### Computed mean nearest-neighbour distance and density of states near the Fermi level for a set of films that contain zirconium

Using PBEsol calculations run in VASP, the mean nearest-neighbour distance and density of states near the Fermi level were determined for 9 films that contain zirconium. The results are shown below.

```
crystal,crystal structure,film,mean nearest-neighbour distance (Å),DOS within 0.2 eV of the Fermi level (states/eV per atom)
Zr2Ag(001),I4/mmm,6.0 Å,2.937,1.789
Zr4ZnPt(100),C2/m,21.7 Å,2.824,1.038
Zr2Ta3(0001),R-3m,14.6 Å,2.762,1.520
Zr2CuPt(110),P4/mmm,4.7 Å,2.670,1.467
ZrAs(11-20),P6_3/mmc,3.8 Å,2.620,0.542
Zr2N(100),rutile,10.7 Å,2.224,0.897
ZrNbCN(11-20),R3m,8.0 Å,2.120,0.418
Zr2HfTi3N6(100),C2/m,14.0 Å,2.096,0.417
ZrTi4N5(001),I4/m,4.3 Å,2.073,0.465
```

Of the crystals listed, Zr2Ag(001) has the highest density of states near the Fermi level (1.789 states/eV per atom), while the lowest density of states near the Fermi level belongs to Zr2HfTi3N6(100) (0.417 states/eV per atom). The mean nearest-neighbour distance and the density of states near the Fermi level broadly rise together. Where the mean nearest-neighbour distance is larger, the density of states near the Fermi level is usually higher too. A counterexample is provided by Zr4ZnPt(100), whose mean nearest-neighbour distance of 2.824 Å is larger than the 2.762 Å of Zr2Ta3(0001), while its density of states near the Fermi level of 1.038 states/eV per atom is lower than that of Zr2Ta3(0001), which is 1.520 states/eV per atom. Separating the table into the 4 crystals that contain nitrogen and the rest gives mean values of the density of states near the Fermi level of 0.549 states/eV per atom and 1.271 states/eV per atom respectively.